### Crystals that contain aluminium: calculated Poisson's ratio, density and shear modulus

The following table gives Poisson's ratio, density and shear modulus for 13 crystals that contain aluminium. The values were obtained with PBEsol+D3(BJ), as implemented in SIESTA.

| crystal | structure | Poisson's ratio | density (g/cm³) | shear modulus (GPa) |
|---|---|---|---|---|
| Al3P2N | P3m1 | 0.2975 | 2.61 | 48.9 |
| Al2PN | P3m1 | 0.3007 | 2.78 | 53.8 |
| Al5As2P3 | I-4m2 | 0.2794 | 2.96 | 42.8 |
| AlInP2 | P3m1 | 0.2978 | 3.75 | 36.6 |
| AlGaPN | R3m | 0.2871 | 3.95 | 57.0 |
| Al2O3 | R-3c | 0.2318 | 3.98 | 158.6 |
| AlSb | zinc blende | 0.2829 | 4.30 | 29.4 |
| AlIn5P6 | P3m1 | 0.3038 | 4.48 | 32.8 |
| ZnAlAsSe | R3m | 0.3000 | 4.55 | 32.2 |
| AlInAs2 | P3m1 | 0.2988 | 4.82 | 31.4 |
| InAlN2 | P3m1 | 0.3033 | 5.51 | 73.6 |
| LuAl3O6 | R3 | 0.2645 | 6.20 | 112.8 |
| AlInO3 | R3c | 0.2510 | 6.26 | 106.2 |

AlInO3 shows the highest density in the table, 6.26 g/cm³, while Al3P2N shows the lowest, 2.61 g/cm³. The density does not follow the shear modulus in any clear way here. A mean density of 3.42 g/cm³ is found for the 6 crystals that contain phosphorus, against 5.09 g/cm³ for the remaining ones.